# Selenium-doped crystals, computed density of states near the Fermi level and substitution energy

The table lists density of states near the Fermi level and substitution energy for 14 selenium-doped crystals. All values were calculated with PBEsol in GPAW.

```
crystal	crystal structure	defect	DOS within 0.4 eV of the Fermi level (states/eV per atom)	substitution energy (eV)
In3AsP2	P-3m1	Se-doped, cell of 24 atoms	0.40	-1.032
Mg2AsH	P4/mmm	Se-doped, cell of 32 atoms	0.07	-0.893
SiAs2	Pa-3	Se-doped, cell of 24 atoms	0.21	-0.129
Ag3As	P6_3cm	Se-doped, cell of 24 atoms	0.26	-0.011
AlInSbP	R3m	Se-doped, cell of 28 atoms	0.16	0.123
NiS2	Pa-3	Se-doped, cell of 24 atoms	0.71	0.263
LiFeP	P4/nmm	Se-doped, cell of 24 atoms	0.47	0.437
TaS2	–	Se-doped, sheet, cell of 36 atoms	0.44	0.445
AlB3Sb2P2	Cmm2	Se-doped, cell of 32 atoms	0.13	0.912
BaIr2P2	I4/mmm	Se-doped, cell of 25 atoms	0.42	0.928
MoP	WC type	Se-doped, cell of 36 atoms	0.40	1.439
WP	I4_1md	Se-doped, cell of 36 atoms	0.51	1.922
TaWCN	Pmm2	Se-doped, cell of 32 atoms	0.13	3.642
Zr4CN3	P2/m	Se-doped, cell of 32 atoms	0.27	3.654
```

The density of states near the Fermi level is highest for Se-doped NiS2 (0.71 states/eV per atom) and lowest for Se-doped Mg2AsH (0.07 states/eV per atom). The density of states near the Fermi level varies without clear relation to the substitution energy. Se-doped AlB3Sb2P2 and Se-doped BaIr2P2 have nearly the same substitution energy, 0.912 eV and 0.928 eV. Their density of states near the Fermi level differs clearly: 0.13 states/eV per atom against 0.42 states/eV per atom.

The defects are neutral. Their energies are for atoms exchanged with the pure elements.